Calculated volume per atom and formation energy of crystals that contain nitrogen

The following table holds calculated values of the volume per atom and formation energy for 10 crystals that contain nitrogen. The calculations were done with SevenNet-0 in SevenNet 0.13.0. The mean atomic mass is not a result of the calculations but follows directly from the formula.

<table>
<tr><th>crystal</th><th>structure</th><th>volume per atom (Å³)</th><th>formation energy (eV/atom)</th><th>mean atomic mass (u)</th></tr>
<tr><td>Zr4TiC2N3</td><td>I4/mmm</td><td>12.10</td><td>-1.377</td><td>47.88</td></tr>
<tr><td>Hf4CN2</td><td>I4/mmm</td><td>13.69</td><td>-1.361</td><td>107.71</td></tr>
<tr><td>ScBN2</td><td>Amm2</td><td>9.66</td><td>-1.112</td><td>20.95</td></tr>
<tr><td>ScGaN2</td><td>C2/m</td><td>10.74</td><td>-1.020</td><td>35.67</td></tr>
<tr><td>Al4Ga2As4PN</td><td>C222</td><td>20.25</td><td>-0.473</td><td>49.34</td></tr>
<tr><td>SrZn2N2</td><td>P-3m1</td><td>13.83</td><td>-0.304</td><td>49.28</td></tr>
<tr><td>GaInN2</td><td>Pmc2_1</td><td>13.76</td><td>-0.194</td><td>53.14</td></tr>
<tr><td>In7As2P3N2</td><td>Cm</td><td>23.68</td><td>-0.026</td><td>76.75</td></tr>
<tr><td>InBN2</td><td>P-4m2</td><td>10.32</td><td>0.004</td><td>38.41</td></tr>
<tr><td>In2PN</td><td>R3m</td><td>20.82</td><td>0.107</td><td>68.66</td></tr>
</table>

Where the mean atomic mass is higher, the volume per atom is mostly larger too. An exception is seen with Hf4CN2 and Al4Ga2As4PN: Hf4CN2 has the higher mean atomic mass (107.71 u against 49.34 u), yet its volume per atom (13.69 Å³) is smaller than that of Al4Ga2As4PN (20.25 Å³). For Al4Ga2As4PN and SrZn2N2, the mean atomic mass is nearly the same, 49.34 u against 49.28 u. Their volumes per atom, however, are clearly different, 20.25 Å³ against 13.83 Å³.